Results for crystals that contain iron: maximum atomic spin moment and mean nearest-neighbour distance

We calculated the maximum atomic spin moment and mean nearest-neighbour distance of 17 crystals that contain iron with PBE in GPAW 26.7.0. The table reports the results. The formula alone fixes the mean atomic mass listed in the table.

```
crystal,max. spin moment of an atom (μB),mean atomic mass (u),mean nearest-neighbour distance (Å)
Fe2CoNi (P-6m2),2.5,57,2.51
CaFe2O4 (P-1),2.7,31,1.94
FeNi (WC type),2.5,57,2.52
FeCoPt2 (Pmmm),3.0,126,2.68
Sc2FeS4 (spinel),3.2,39,2.41
Fe4C (P-43m),2.1,47,1.80
TlFeO3 (R-3c),2.8,62,2.04
ZnCrTlFe (P4mm),2.9,94,2.67
FeRu2Sn (Heusler),3.1,94,2.70
FeAg (R-3m),2.8,82,2.75
InFe2Co4Si (R-3m),2.8,61,2.40
Li2FeTe2 (P-4m2),3.2,65,2.73
Fe3Cu5 (Pmm2),2.6,61,2.54
Fe3Ni3Si2 (Pmmm),2.1,50,2.47
MnFe2Ge (Heusler),2.5,60,2.47
MnFeNi2 (P4/mmm),3.3,57,2.52
RbFeF3 (cubic perovskite),3.5,40,2.28
```

Among these crystals, FeAg reaches the largest mean nearest-neighbour distance. The crystal with the smallest mean nearest-neighbour distance is Fe4C. Where the mean atomic mass is higher, the mean nearest-neighbour distance is usually larger too. One exception is TlFeO3. Its mean atomic mass of 62 u exceeds the 57 u of Fe2CoNi, but its mean nearest-neighbour distance (2.04 Å) is smaller than that of Fe2CoNi (2.51 Å).